# Calculated density, volume per atom, Young's modulus and longitudinal speed of sound for crystals that contain strontium

The density, volume per atom, Young's modulus and longitudinal speed of sound of 14 crystals that contain strontium were computed in SIESTA at the AM05 level and are listed here.

\begin{tabular}{lrrrr}
\hline
crystal & density (g/cm³) & volume per atom (Å³) & Young's modulus (GPa) & longitudinal speed of sound (km/s) \\
\hline
BaSr2Nb3O9 (P-3m1) & 6.2 & 13.21 & 245.64 & 7.2 \\
SrCu2S2 (I4/mmm) & 5.3 & 17.38 & 85.75 & 4.8 \\
SrLa (WC type) & 4.5 & 41.96 & 26.69 & 2.8 \\
Sr2TiSnO6 (Fm-3m) & 5.7 & 12.78 & 257.92 & 7.3 \\
SrCaO2 (R-3m) & 4.3 & 15.37 & 165.57 & 6.6 \\
SrSnO3 (cubic perovskite) & 6.2 & 13.72 & 244.19 & 6.8 \\
SrHg (CsCl type) & 8.3 & 29.00 & 55.16 & 3.0 \\
SrTl (CsCl type) & 7.3 & 33.29 & 45.27 & 2.7 \\
SrPd2 (cubic Laves) & 8.5 & 19.48 & 102.53 & 4.2 \\
SrTiO3 (cubic perovskite) & 5.1 & 11.91 & 297.63 & 8.2 \\
SrO (rock salt) & 5.0 & 17.07 & 152.40 & 5.9 \\
SrMg (CsCl type) & 2.6 & 35.25 & 32.76 & 3.8 \\
SrLa (R-3m) & 4.5 & 42.08 & 27.34 & 2.8 \\
SrCd (CsCl type) & 5.3 & 31.48 & 44.98 & 3.2 \\
\hline
\end{tabular}

Where the volume per atom is larger, the Young's modulus is usually lower. SrTl and SrCd run against this tendency: SrTl has the larger volume per atom (33.29 Å³ against 31.48 Å³), yet its Young's modulus is higher, 45.27 GPa against 44.98 GPa.

For the rest of the table the mean Young's modulus is 52.56 GPa, compared with 227.22 GPa for the 6 crystals that contain oxygen. The Young's modulus ranges from 26.69 GPa for SrLa (WC type) to 297.63 GPa for SrTiO3.